**Mean nearest-neighbour distance and surface energy for films that contain sodium**

Here we look at 10 films that contain sodium. Their mean nearest-neighbour distance and surface energy were calculated with PET-MAD-S 1.6+D3(BJ), using UPET 0.3.1, and are collected in the table.

```
crystal             crystal structure    film  mean nearest-neighbour distance (Å)  surface energy (J/m²)
Na2PdC2(11-20)                  P-3m1   8.9 Å                               1.8911                  0.624
NaLi2Sc3N3Cl3(010)                 Cm   5.0 Å                               2.0870                  1.258
NaSnN(11-20)                   P6_3mc   6.6 Å                               2.1372                  0.979
NaF(001)                    rock salt   6.9 Å                               2.2791                  0.530
NaS(11-20)                   P6_3/mmc   4.5 Å                               2.4202                  0.566
Na3Li3I2Cl4(110)                 P2/m   6.9 Å                               2.4781                  0.290
Na4ZnCdS4(001)                   I222  21.8 Å                               2.5404                  0.468
NaBiS2(010)                      Fdd2   5.8 Å                               2.5929                  0.410
NaBr(110)                   rock salt   6.3 Å                               2.9024                  0.438
Na6BiSb(11-20)                  P-6m2   5.4 Å                               3.0529                  0.422
```

Here the mean nearest-neighbour distance and the surface energy tend to move in opposite directions. A case that runs against it is NaBr(110), whose mean nearest-neighbour distance of 2.9024 Å exceeds the 2.4781 Å of Na3Li3I2Cl4(110), while its surface energy of 0.438 J/m² is higher than the value for Na3Li3I2Cl4(110), 0.290 J/m². Of the crystals in the table, Na6BiSb(11-20) has the largest mean nearest-neighbour distance, 3.0529 Å, and Na2PdC2(11-20) the smallest, 1.8911 Å.